**Table of formation energy, mean nearest-neighbour distance and band gap for crystals of space group Cm that contain oxygen**

Using VASP at the r2SCAN level, we calculated the formation energy, mean nearest-neighbour distance and band gap of 10 crystals of space group Cm that contain oxygen. The results are tabulated below. The mean atomic mass in the table is not a calculated result but follows directly from the chemical formula.

| crystal | formation energy (eV/atom) | mean atomic mass (u) | mean nearest-neighbour distance (Å) | band gap (eV) |
|---|---|---|---|---|
| Sc2TiGeO7 | -3.20 | 29.31 | 1.84 | 4.7 |
| MgZnGeO4 | -2.00 | 32.33 | 1.81 | 2.0 |
| ScGa3O6 | -2.46 | 35.01 | 1.92 | 3.5 |
| HfSi2SnO8 | -2.75 | 40.11 | 1.82 | 3.8 |
| LaY5Al2O12 | -3.78 | 41.47 | 1.99 | 5.0 |
| Ga3InO6 | -1.95 | 42.00 | 1.88 | 2.3 |
| Zr2HfNbO8 | -3.50 | 48.49 | 2.05 | 0.0 |
| TiW2MoO8 | -2.30 | 53.29 | 1.95 | 0.0 |
| FeRuBi2O6 | -1.22 | 67.09 | 2.02 | 0.0 |
| LaBi3O8 | -1.61 | 74.49 | 2.13 | 1.0 |

The band gap and the mean atomic mass broadly move in opposite directions: crystals with a larger band gap mostly show a lower mean atomic mass. For LaY5Al2O12 and MgZnGeO4 the pattern is reversed: LaY5Al2O12 has the larger band gap (5.0 eV vs 2.0 eV) but the higher mean atomic mass (41.47 u vs 32.33 u).